For 8 crystals that contain antimony, the densities of states near the Fermi level were calculated with MS2 using GPAW, and the results are collected below. All calculations start from structures that had already been relaxed with PBEsol. Unlike the other columns, the mean atomic mass is not computed but simply read off from the formula.

```
crystal      structure  DOS within 0.2 eV of the Fermi level (states/eV per atom)  mean atomic mass (u)
GaInSbAs          P3m1                                                        0.1                  95.3
GaBSbN            P3m1                                                        0.1                  54.1
CdAuSb    half-Heusler                                                        0.3                 143.7
CdAgSb    half-Heusler                                                        0.3                 114.0
GaBSbAs           P3m1                                                        0.4                  69.3
GeSb         rock salt                                                        0.5                  97.2
CdHgSb    half-Heusler                                                        0.5                 144.9
TiNiSb    half-Heusler                                                        0.8                  76.1
```

GaInSbAs and GeSb have nearly the same mean atomic mass (95.3 u and 97.2 u) but clearly different densities of states near the Fermi level (0.1 states/eV per atom and 0.5 states/eV per atom). Knowing the mean atomic mass of a crystal in this table tells you little about its density of states near the Fermi level. On average, the density of states near the Fermi level comes to 0.2 states/eV per atom for the 3 crystals that contain gallium and to 0.5 states/eV per atom for the remaining ones.